# Calculated effective electron mass and band gap of crystals of three elements

For 13 crystals of three elements, the effective electron mass and band gap were calculated with GLLB-SC in GPAW 26.7.0. The values are collected in the following table. Structural relaxation preceded these calculations and was performed with PBE.

<table>
<tr><th>crystal</th><th>electron mass (mₑ)</th><th>band gap (eV)</th></tr>
<tr><td>ZrHfSe4 (P-4m2)</td><td>0.488</td><td>1.04</td></tr>
<tr><td>ZnCdTe2 (R3m)</td><td>0.082</td><td>1.19</td></tr>
<tr><td>Cd3HgS4 (P3m1)</td><td>0.127</td><td>1.43</td></tr>
<tr><td>Zn5Te3Se2 (Cm)</td><td>0.097</td><td>1.53</td></tr>
<tr><td>ZrSi5C6 (P3m1)</td><td>0.453</td><td>1.56</td></tr>
<tr><td>ZnSiN2 (P3m1)</td><td>0.255</td><td>1.76</td></tr>
<tr><td>Ca3In2N4 (C2/c)</td><td>0.232</td><td>2.08</td></tr>
<tr><td>Ga4Se3S3 (P1)</td><td>0.220</td><td>2.27</td></tr>
<tr><td>SrTiO3 (I4/mcm)</td><td>0.801</td><td>3.90</td></tr>
<tr><td>Ca2NF (P-3m1)</td><td>0.453</td><td>4.03</td></tr>
<tr><td>NaYS2 (R-3m)</td><td>0.588</td><td>4.41</td></tr>
<tr><td>SrHfO3 (Amm2)</td><td>0.622</td><td>6.80</td></tr>
<tr><td>Sr3CdF8 (Pm-3m)</td><td>0.873</td><td>8.83</td></tr>
</table>

The largest band gap in the table belongs to Sr3CdF8 (8.83 eV), the smallest to ZrHfSe4 (1.04 eV). The effective electron mass and the band gap tend to rise together: where the effective electron mass is larger, the band gap is mostly larger too. ZrHfSe4 and Ga4Se3S3 run against this tendency. ZrHfSe4 has the larger effective electron mass of the two (0.488 mₑ and 0.220 mₑ), while its band gap is smaller (1.04 eV and 2.27 eV). Of the crystals in the table, 3 contain strontium. Their mean band gap is 6.51 eV, against 2.13 eV for the others.